VASP calculations at the rev-vdW-DF2 level gave the volume per atom and density of the 9 crystals of space group P2/m listed here. The column for mean atomic mass is derived from the formula alone.

| crystal | volume per atom (Å³) | density (g/cm³) | mean atomic mass (u) |
|---|---|---|---|
| HfPdTe4 | 27.76 | 7.93 | 132.6 |
| TaPtTe2Se2 | 25.83 | 8.45 | 131.5 |
| Sb4Te3Se3 | 30.02 | 6.12 | 110.7 |
| SbAsTeSe2 | 26.83 | 5.97 | 96.4 |
| HfTiSe4 | 23.09 | 6.50 | 90.4 |
| HfTiSe2S2 | 21.80 | 5.69 | 74.7 |
| HfPdS4 | 20.05 | 5.70 | 68.9 |
| ZrHfS4 | 22.78 | 4.84 | 66.3 |
| TiMoCl4 | 18.86 | 4.19 | 47.6 |

Volume per atom and mean atomic mass mostly rise together here. Sb4Te3Se3 runs against this: its volume per atom is larger than that of HfPdTe4 (30.02 Å³ against 27.76 Å³), but its mean atomic mass is lower (110.7 u against 132.6 u). Mean volume per atom: 27.61 Å³ for the 4 crystals that contain tellurium, 21.32 Å³ for the rest. Sb4Te3Se3 has the largest volume per atom in the table (30.02 Å³), and TiMoCl4 has the smallest (18.86 Å³).